**Crystals of three elements: volume per atom and longitudinal speed of sound**

The following table gives volume per atom and longitudinal speed of sound for 10 crystals of three elements, as calculated by LAMMPS at the EAM level.

```
crystal   structure  volume per atom (Å³)  longitudinal speed of sound (km/s)
TiAlAg6        Pmm2                  17.2                               4.043
TiAu7Pt        Imm2                  17.0                               3.274
Al2CuAg2        R3m                  16.0                               4.649
Ni2CuAu5       P2/m                  15.1                               3.531
Ti7CoCu8       Pmm2                  14.4                               4.760
Al2Cu2Pt       C2/m                  13.8                               4.381
FeNi3Pt4      P-4m2                  12.7                               4.142
FeNi2Pd      I4/mmm                  12.2                               4.733
Co6NiPd      Pmn2_1                  11.7                               5.290
Co3Ni4Pd       P2/m                  11.6                               5.269
```

- In most cases, the higher the longitudinal speed of sound, the smaller the volume per atom.
- Al2CuAg2 departs from the tendency relative to FeNi3Pt4: longitudinal speed of sound 4.649 km/s against 4.142 km/s, volume per atom 16.0 Å³ against 12.7 Å³. Its volume per atom is thus larger although its longitudinal speed of sound is higher.
- Volume per atom: maximum 17.2 Å³ for TiAlAg6, minimum 11.6 Å³ for Co3Ni4Pd.